### Films that contain carbon: density of states near the Fermi level and work function

Calculated density of states near the Fermi level and work function of 15 films that contain carbon. Method PBEsol, program VASP.

| crystal | crystal structure | film | DOS within 0.2 eV of the Fermi level (states/eV per atom) | work function (eV) |
|---|---|---|---|---|
| ZrTiCN(110) | P4/mmm | 4.5 Å | 0.350 | 2.9 |
| ZrTaCN(110) | P4/mmm | 4.5 Å | 0.468 | 2.9 |
| Ti3CN2(010) | Immm | 6.3 Å | 0.305 | 3.2 |
| TaNbC(11-20) | P3m1 | 9.3 Å | 0.590 | 3.6 |
| Ti4CN(100) | I-4m2 | 4.2 Å | 0.803 | 3.6 |
| ZrV2CN2(11-20) | P3m1 | 6.1 Å | 0.513 | 3.6 |
| TiTaC2(10-10) | R-3m | 3.6 Å | 0.375 | 3.7 |
| Ti2Al2CN(010) | Imm2 | 4.2 Å | 0.649 | 3.8 |
| HfMoCN(11-20) | P3m1 | 5.9 Å | 0.604 | 4.0 |
| Ta2NbSi3C6(11-20) | – | 10 Å, Nb at the surface | 0.263 | 4.0 |
| TaC(110) | rock salt | 11.0 Å | 0.366 | 4.2 |
| Ta2NbC3(10-10) | P-3m1 | 5.4 Å | 0.363 | 4.3 |
| HfTa4C5(100) | C2/m | 18.3 Å | 0.326 | 4.5 |
| Ta3CN2(010) | Amm2 | 4.5 Å | 0.958 | 4.7 |
| Si5Ge4C(11-20) | R3m | 7.5 Å | 0.260 | 4.8 |

No clear link between work function and density of states near the Fermi level appears here. The 3 crystals that contain zirconium have a mean work function of 3.1 eV, the others 4.0 eV.